Computed density and volume per atom of crystals that contain indium

For 9 crystals that contain indium, the table reports density and volume per atom. All entries come from PBEsol calculations run in VASP 6.6.1.

```
crystal,structure,density (g/cm³),volume per atom (Å³)
In2CuAuS4,I-4,5.80,22.124
ScAlGaInS6,R3,3.85,19.365
AlGaIn2Sn8P4,P-6m2,6.21,23.397
AlIn,zinc blende,3.88,30.378
AlGaInSbN2,Cm,5.97,16.750
YInCu2,Heusler,7.86,17.478
AlGaIn2O4,P-31m,6.63,12.225
InAgW2O8,P2,8.04,12.359
AlIn5As4P2,Pmm2,5.07,26.261
```

Across the table, density mostly falls as volume per atom increases, so a larger volume per atom tends to mean a lower density. AlGaIn2Sn8P4 and ScAlGaInS6 run against this tendency: AlGaIn2Sn8P4 has the larger volume per atom of the two (23.397 Å³ against 19.365 Å³), yet its density is higher (6.21 g/cm³ against 3.85 g/cm³). AlGaIn2Sn8P4 is the denser of the two even though its volume per atom is larger. The reason is atomic mass: its atoms average 87.5 u, against 44.9 u for ScAlGaInS6. Density is mean atomic mass over volume per atom, so the heavier atoms outweigh the extra room. Of the entries, 6 contain aluminium. Their mean density is 5.27 g/cm³, against 7.23 g/cm³ for the remainder. Calculations like these say nothing about whether all the crystals can be made. Some of them exist only on paper.